# The volume per atom and density of crystals of space group Immm that contain germanium

The table covers 12 crystals of space group Immm that contain germanium. Its columns give the volume per atom and density, as calculated with PBE in VASP. The mean atomic mass was not computed in the calculations. It is derived from the formula.

| crystal | mean atomic mass (u) | volume per atom (Å³) | density (g/cm³) |
|---|---|---|---|
| Cr2MoGe6 | 70.64 | 14.5 | 8.08 |
| IrSi2Ge2 | 78.73 | 16.6 | 7.89 |
| HfTi2Ge3 | 82.02 | 18.4 | 7.40 |
| Ge | 72.63 | 19.3 | 6.24 |
| Ge3SnO8 | 38.72 | 10.5 | 6.14 |
| GeSn2Se3 | 91.16 | 26.1 | 5.80 |
| In2Ge2O3 | 60.41 | 20.1 | 4.99 |
| Ge3P4 | 48.83 | 17.2 | 4.71 |
| Si5Ge | 35.51 | 15.8 | 3.73 |
| Mg2GeN | 33.81 | 16.1 | 3.49 |
| RbGeN | 57.37 | 28.7 | 3.32 |
| Li2GeN | 25.13 | 13.4 | 3.10 |

Of the crystals in the table, Cr2MoGe6 has the highest density, at 8.08 g/cm³. Li2GeN has the lowest, at 3.10 g/cm³. The table shows a tendency. The higher the density, the higher the mean atomic mass, in most cases. Cr2MoGe6 goes against this tendency when set beside GeSn2Se3. Its density is higher (8.08 g/cm³ against 5.80 g/cm³). Its mean atomic mass is lower (70.64 u against 91.16 u). The atoms of GeSn2Se3 are heavier than those of Cr2MoGe6, yet GeSn2Se3 is less dense. The reason is their volume. Each atom of GeSn2Se3 takes up 26.1 Å³, against 14.5 Å³ for Cr2MoGe6. Density is mean atomic mass divided by volume per atom, so the larger volume outweighs the higher mass. An additional exception involves Ge3SnO8 and In2Ge2O3. Ge3SnO8 has a higher density, with 6.14 g/cm³ against 4.99 g/cm³ for In2Ge2O3. Its mean atomic mass of 38.72 u is nevertheless lower than the 60.41 u of In2Ge2O3. The density of In2Ge2O3 is below that of Ge3SnO8, even though In2Ge2O3 has the heavier atoms. This follows from the volume per atom. For In2Ge2O3 it is 20.1 Å³, and for Ge3SnO8 it is 10.5 Å³. The larger volume more than makes up for the higher mass.